Calculated values of the minimum optical phonon frequency, maximum zone-centre phonon frequency without LO shift and formation energy for 10 crystals that contain bismuth are collected in the table. The calculations used PET-OMat-S in UPET.

```
crystal            min. optical phonon at Γ (cm⁻¹)  max. phonon at Γ, no LO shift (cm⁻¹)  formation energy (eV/atom)
PbBi2Te4 (I-4m2)                               -78                                   109                      -0.159
GeBi2Te3Se (Imm2)                              -68                                   222                      -0.114
Bi3Sb4I3 (C2/m)                                -50                                   144                      -0.008
In2Ag2Bi (P3m1)                                 19                                   122                       0.048
AgAuSn6Bi2 (P2)                                 23                                   138                       0.007
InBiN2 (R-3m)                                   24                                   432                       0.524
Bi3Sb (Pm)                                      31                                   129                       0.002
InBiTe2 (R-3m)                                  39                                   100                      -0.251
CaFeCoBi2 (I-4m2)                               56                                   205                       0.068
Ti4GaBiC2 (P-6m2)                               64                                   605                      -0.643
```

At the top of the range of formation energy is InBiN2 with 0.524 eV/atom. At the bottom is Ti4GaBiC2 with -0.643 eV/atom. Comparing the maximum zone-centre phonon frequency without LO shift with the formation energy does not reveal any clear pattern here. In the table above, a negative phonon frequency stands for an imaginary one, and an imaginary frequency means that the structure is not stable in this form. These results say nothing about whether every crystal listed can actually be made. Some are known only on paper.